Calculated density, band gap and mean nearest-neighbour distance of crystals that contain aluminium

We calculate the density, band gap and mean nearest-neighbour distance of 7 crystals that contain aluminium with rSCAN, using GPAW, and collect the results in the table below.

```
crystal               density (g/cm³)  band gap (eV)  mean nearest-neighbour distance (Å)
Nb3Al (Pm-3n)                   7.327            0.0                                 2.66
AlAs (NiAs type)                4.684            0.0                                 2.62
AlCu (CsCl type)                5.784            0.0                                 2.57
Nb6AlGa (Pm-3)                  7.896            0.0                                 2.62
Al2Pt (antifluorite)            8.019            0.0                                 2.56
AlGaSe5 (I-4)                   4.625            1.9                                 2.46
GaAlN2 (R3m)                    4.681            3.2                                 1.91
```

The table places Nb3Al at one end of the mean nearest-neighbour distance range, with 2.66 Å, and GaAlN2 at the other, with 1.91 Å. In most cases, a larger mean nearest-neighbour distance goes together with a smaller band gap.